Results for crystals of three elements: minimum direct gaps

Using VASP with evGW@r2SCAN, we computed minimum direct gaps for 15 crystals of three elements. The values follow. Prior to these runs, each structure was relaxed with HSE06. Mean atomic masses come directly from the formulas, not from the calculations.

<table>
<tr><th>crystal</th><th>structure</th><th>minimum direct gap (eV)</th><th>mean atomic mass (u)</th></tr>
<tr><td>CsSnI3</td><td>Cmcm</td><td>3.25</td><td>126.5</td></tr>
<tr><td>W3MoO12</td><td>I4mm</td><td>1.48</td><td>52.5</td></tr>
<tr><td>YScO3</td><td>Pmn2_1</td><td>4.50</td><td>36.4</td></tr>
<tr><td>Al3BP4</td><td>Amm2</td><td>2.08</td><td>27.0</td></tr>
<tr><td>ZrTiO4</td><td>I-4m2</td><td>5.17</td><td>33.8</td></tr>
<tr><td>Hf3Si3N8</td><td>C2</td><td>3.24</td><td>52.3</td></tr>
<tr><td>CsPbI3</td><td>Cmcm</td><td>4.01</td><td>144.2</td></tr>
<tr><td>GaAuS2</td><td>I-42d</td><td>0.94</td><td>82.7</td></tr>
<tr><td>Sr3MgO4</td><td>Pm-3m</td><td>4.66</td><td>43.9</td></tr>
<tr><td>SrCu2O2</td><td>I4_1/amd</td><td>3.27</td><td>49.3</td></tr>
<tr><td>Al3InP4</td><td>Amm2</td><td>2.41</td><td>40.0</td></tr>
<tr><td>Rb2PtCl6</td><td>Fm-3m</td><td>5.48</td><td>64.3</td></tr>
<tr><td>BaSr3O4</td><td>Pm-3m</td><td>4.78</td><td>58.0</td></tr>
<tr><td>Li9BiSb2</td><td>Immm</td><td>1.41</td><td>42.9</td></tr>
<tr><td>CsBaI3</td><td>Cmcm</td><td>6.70</td><td>130.2</td></tr>
</table>

Across these crystals, the minimum direct gap says little about the mean atomic mass. Values of minimum direct gap run from 0.94 eV (GaAuS2) up to 6.70 eV (CsBaI3). CsSnI3 and Hf3Si3N8 have nearly the same minimum direct gap (3.25 eV, 3.24 eV) but clearly different mean atomic masses (126.5 u, 52.3 u).